Calculations were carried out with UPET at the PET-OMat-S level for 12 crystals of space group P-4m2. The shear modulus and elastic constant C44 obtained are listed below.

```
crystal	shear modulus (GPa)	C44 (GPa)
KLiZrN2	23.78	7.1
Al3CuAs2Te2	30.84	39.9
V3Ga2Fe3N2	67.88	40.5
Al3CuAs2Se2	34.04	44.2
Al3CuAs2S2	37.62	48.5
MnAl2ReSi2	61.96	66.8
Hf2TiVMo8	57.04	68.0
TiNbAl2Co4	33.59	73.7
TiNbAl3Co3	55.63	79.1
Si3C	75.67	105.6
Mn4Co2SiSn	85.13	125.4
FeCo3Ni3Ru	87.27	129.8
```

The extremes of the elastic constant C44 are given by FeCo3Ni3Ru with 129.8 GPa at the upper end and by KLiZrN2 with 7.1 GPa at the lower end. Crystals with a higher shear modulus tend to have a higher elastic constant C44 as well. A departure from this tendency is seen for V3Ga2Fe3N2 and TiNbAl2Co4. Although the shear modulus of V3Ga2Fe3N2 (67.88 GPa) is higher than that of TiNbAl2Co4 (33.59 GPa), its elastic constant C44 is lower, at 40.5 GPa against 73.7 GPa.